This table covers 14 crystals of space group I-42d. For each of them it gives the mean nearest-neighbour distance and band gap. The values come from PBEsol calculations run in the unnamed code.

| crystal | mean nearest-neighbour distance (Å) | band gap (eV) |
|---|---|---|
| ZnBeS2 | 2.1575 | 2.97 |
| ZnSiP2 | 2.2775 | 1.16 |
| AlCuTe2 | 2.5718 | 1.14 |
| AlAgTe2 | 2.6603 | 1.10 |
| ZnSiAs2 | 2.3837 | 1.03 |
| Hf2InPt2Sb | 2.7228 | 0.89 |
| Ga2GeS | 2.4174 | 0.68 |
| BeGeAs2 | 2.2891 | 0.54 |
| AlAuTe2 | 2.6584 | 0.25 |
| CdSiBi2 | 2.7365 | 0.00 |
| TaSiC2 | 1.9438 | 0.00 |
| GePbAs2 | 2.5703 | 0.00 |
| BeSnSb2 | 2.5347 | 0.00 |
| InAuS2 | 2.4791 | 0.00 |

No clear tendency links the band gap to the mean nearest-neighbour distance here. The series AlCuTe2 1.14 eV, AlAgTe2 1.10 eV, AlAuTe2 0.25 eV differs in one element only. That element moves down its group, and the band gap drops with each step.